For each of 7 crystals that contain lead, we calculated the volume per atom, bulk modulus, longitudinal speed of sound and Young's modulus with PBEsol, using VASP 6.6.1, and the results are collected in the table below.

```
crystal,structure,volume per atom (Å³),bulk modulus (GPa),longitudinal speed of sound (km/s),Young's modulus (GPa)
Ac2ZnPb,Heusler,31.66,47,2.664,42.2
Pb2SeS,R-3m,27.03,57,3.499,79.8
BaW2PbO8,I-4,15.74,69,3.667,63.8
YZnPb,half-Heusler,24.44,58,3.116,44.9
PbClF,P4/nmm,19.79,58,3.438,56.9
AgPb,P4/nmm,23.18,59,2.616,37.5
Sr6SnPbO2,Fm-3m,26.72,48,4.244,90.9
```

The bulk modulus runs against the volume per atom here. In most pairs of crystals, the one with the larger volume per atom has the lower bulk modulus. Not every pair follows this pattern. Compare Pb2SeS and Sr6SnPbO2: Pb2SeS has the larger volume per atom, 27.03 Å³ to 26.72 Å³, and still its bulk modulus, 57 GPa, is higher than the 48 GPa of Sr6SnPbO2. Of all the crystals in the table, Ac2ZnPb has the largest volume per atom, at 31.66 Å³, and BaW2PbO8 the smallest volume per atom, at 15.74 Å³.